Using SIESTA 5.4.2 with PBE, the density, lattice parameter a and maximum zone-centre phonon frequency without LO shift were calculated for 6 crystals with the rock-salt structure. The table below shows what came out.

```
crystal  density (g/cm³)  a (Å)  max. phonon at Γ, no LO shift (cm⁻¹)
CaSe                3.72  5.968                                   170
LaSb                6.15  6.552                                   116
BaO                 5.80  5.600                                   100
BaSe                4.82  6.682                                   103
InTe                6.37  6.322                                    80
SrSe                4.40  6.314                                   130
```

There is a tendency in the table: where the density is higher, the maximum zone-centre phonon frequency without LO shift is usually lower. It is a tendency, not a strict law, so some crystals may not follow it. One exception is given by LaSb and BaO, with values of density of 6.15 g/cm³ and 5.80 g/cm³ and values of maximum zone-centre phonon frequency without LO shift of 116 cm⁻¹ and 100 cm⁻¹. Here the crystal with the higher density, LaSb, has the higher maximum zone-centre phonon frequency without LO shift. If we pick out the 3 crystals that contain selenium, their mean density comes to 4.31 g/cm³. The others have a mean density of 6.11 g/cm³.